Table of crystals of space group I4/mmm with Fermi velocities

I computed Fermi velocities for 10 crystals of space group I4/mmm with LDA, using FLEUR. The results are in the table. I relaxed all crystal structures with r2SCAN before these calculations. The mean atomic mass is not a calculated result. It follows from the formula.

| crystal | mean atomic mass (u) | mean Fermi velocity (×10⁵ m/s) |
|---|---|---|
| Pt2Ge | 154 | 10.2 |
| Pt2Si | 139 | 10.4 |
| Cd | 112 | 14.2 |
| Pt2Sn | 170 | 10.3 |
| Cu3Pb | 99 | 8.8 |
| HfAu2 | 191 | 3.1 |
| Pt2Mo | 162 | 2.3 |
| InNi2Cu | 74 | 6.6 |
| AlAu2 | 140 | 11.6 |
| Zr2Cu | 82 | 4.0 |

The Fermi velocity ranges from 2.3 ×10⁵ m/s for Pt2Mo to 14.2 ×10⁵ m/s for Cd. The mean atomic mass does not track the Fermi velocity here, as far as I can see. The group series Pt2Si 10.4 ×10⁵ m/s, Pt2Ge 10.2 ×10⁵ m/s, Pt2Sn 10.3 ×10⁵ m/s shows no monotonic change in the Fermi velocity.